Let's look at 11 crystals of space group Cmmm that contain niobium. We use GPAW with r2SCAN to calculate their band gaps, and the table sums them up. The geometry comes from another method: we relax each crystal structure with PBEsol before computing anything else. We don't compute the mean atomic mass. It follows directly from the chemical formula.

```
crystal  band gap (eV)  mean atomic mass (u)
NbSbO4            0.43                    46
NbBiO4            1.61                    61
NbFeO4            0.64                    35
YNbO4             2.76                    41
NbRu              0.00                    97
TiNb              0.00                    70
NbAsO4            0.46                    39
NbInO4            2.56                    45
TaNb              0.00                   137
Nb2VW3            0.00                   131
NbPF              0.00                    48
```

If we compare any two crystals, the one with the larger band gap most often has the lower mean atomic mass. NbBiO4 breaks this: its band gap is 1.61 eV against 0.43 eV for NbSbO4, so it has the larger band gap, yet its mean atomic mass of 61 u is higher than the 46 u of NbSbO4. The 6 crystals that contain oxygen have a mean band gap of 1.41 eV, and the others have one of 0.00 eV.